# Films that contain aluminium: calculated electron affinity, band gap and surface energy

The values in the table were obtained from PBEsol calculations in Quantum ESPRESSO and cover the electron affinity, band gap and surface energy of 9 films that contain aluminium.

\begin{tabular}{lrrrrr}
\hline
crystal & crystal structure & film & electron affinity (eV) & band gap (eV) & surface energy (J/m²) \\
\hline
Y2AlGaN4(010) & Cm & 8.7 Å & 2.163 & 1.4 & 0.82 \\
AlGaO3(0001) & R-3 & 17.7 Å & 2.850 & 3.8 & 1.12 \\
Al2Ga3P5(11-20) & R3m & 3.9 Å & 3.852 & 1.9 & 0.75 \\
AlIn2As3(11-20) & P3m1 & 8.4 Å & 3.990 & 1.1 & 0.57 \\
AlGa3AsP3(11-20) & R3m & 7.8 Å & 4.266 & 1.1 & 0.84 \\
Al2SiGeO7(010) & Cm & 3.9 Å & 4.529 & 1.2 & 2.19 \\
AlGaAsN(11-20) & R3m & 7.1 Å & 4.560 & 0.4 & 0.31 \\
AlGaSbP(11-20) & R3m & 6.1 Å & 5.012 & 0.0 & 0.69 \\
Al3Cu2AgO6(100) & C2/m & 19.4 Å & 5.040 & 0.6 & 2.81 \\
\hline
\end{tabular}

A larger electron affinity tended to go with a smaller band gap in this set. Al2SiGeO7(010) did not follow this tendency. Its electron affinity was larger than that of AlIn2As3(11-20) (4.529 eV against 3.990 eV), yet its band gap was larger, at 1.2 eV against 1.1 eV. The largest electron affinity in the table was found for Al3Cu2AgO6(100) (5.040 eV), the smallest electron affinity for Y2AlGaN4(010) (2.163 eV).